### Table of substitution energy and distance to the site's neighbours for indium-doped crystals that contain oxygen

Below are the substitution energy and distance to the site's neighbours of 15 indium-doped crystals that contain oxygen. All values come from PET-OMat-S calculations run in UPET.

```
crystal    crystal structure                      defect  substitution energy (eV)  mean distance to neighbours (Å)
MgSnO3                   R-3  In-doped, cell of 40 atoms                      1.60                             2.21
Sc2Si2O7                C2/m  In-doped, cell of 33 atoms                      5.09                             2.21
Mg3Zn2O5                Immm  In-doped, cell of 50 atoms                      1.45                             2.20
ZrHfO4                  Cmmm  In-doped, cell of 24 atoms                      7.52                             2.19
HfGeSn2O8               Immm  In-doped, cell of 24 atoms                      2.12                             2.16
BaSrTi2O6               Amm2  In-doped, cell of 30 atoms                      6.35                             2.15
SiSn3O8                 Cmmm  In-doped, cell of 24 atoms                      1.83                             2.15
Mg2SiGeO6                 R3  In-doped, cell of 40 atoms                      5.37                             2.14
ZnCdO2                  P3m1  In-doped, cell of 32 atoms                     -0.99                             2.09
HfSiN2O                 P2_1  In-doped, cell of 30 atoms                      4.75                             2.09
SiGeN2O                 P2_1  In-doped, cell of 30 atoms                      1.93                             2.08
HfGeO4                 F-43m  In-doped, cell of 24 atoms                      8.27                             2.06
Hf2GeO6                 C222  In-doped, cell of 36 atoms                      2.83                             2.04
AlGa3O6                   Cm  In-doped, cell of 30 atoms                      1.53                             2.04
HfSi2SnO8              I-4m2  In-doped, cell of 36 atoms                      7.05                             1.99
```

In this table there is no clear relation between the distance to the site's neighbours and the substitution energy. The 3 crystals that contain magnesium have a mean distance to the site's neighbours of 2.18 Å, compared with 2.10 Å for the others.

These are neutral defects, and the energies refer to exchange of atoms with the pure elements.